Using SIESTA at the BLYP level, we calculated the gap between filled and empty levels and maximum atomic spin moment of 6 point defects in crystals that contain silicon. The results are tabulated below. These calculations start from structures that had already been relaxed with r2SCAN.

| crystal | crystal structure | defect | gap between filled and empty levels (eV) | max. spin moment of an atom (μB) |
|---|---|---|---|---|
| ZrSiO4 | I4_1/amd | Cr-doped, cell of 48 atoms | 1.189 | 1.636 |
| RuSi | P2_13 | Co-doped, cell of 32 atoms | 0.000 | 0.572 |
| ZnSiO3 | Imm2 | P-doped, cell of 50 atoms | 0.577 | 0.502 |
| SiGeN2O | Cc | 16.7% Ga | 0.000 | 0.164 |
| CdSiSnO5 | C2/c | Al-doped, cell of 32 atoms | 0.000 | 0.201 |
| Hf3Si3N8 | C2 | N vacancy (site 3 of 4), cell of 27 atoms | 0.000 | 0.353 |

- At 1.636 μB, the maximum atomic spin moment of Cr-doped ZrSiO4 is the largest in the set. At the other end, SiGeN2O with 16.7% Ga has a maximum atomic spin moment of 0.164 μB.
- On the whole, the maximum atomic spin moment tends to rise with the gap between filled and empty levels.
- P-doped ZnSiO3 and Co-doped RuSi go against this tendency. P-doped ZnSiO3 has the larger gap between filled and empty levels (0.577 eV against 0.000 eV), yet its maximum atomic spin moment is smaller (0.502 μB against 0.572 μB).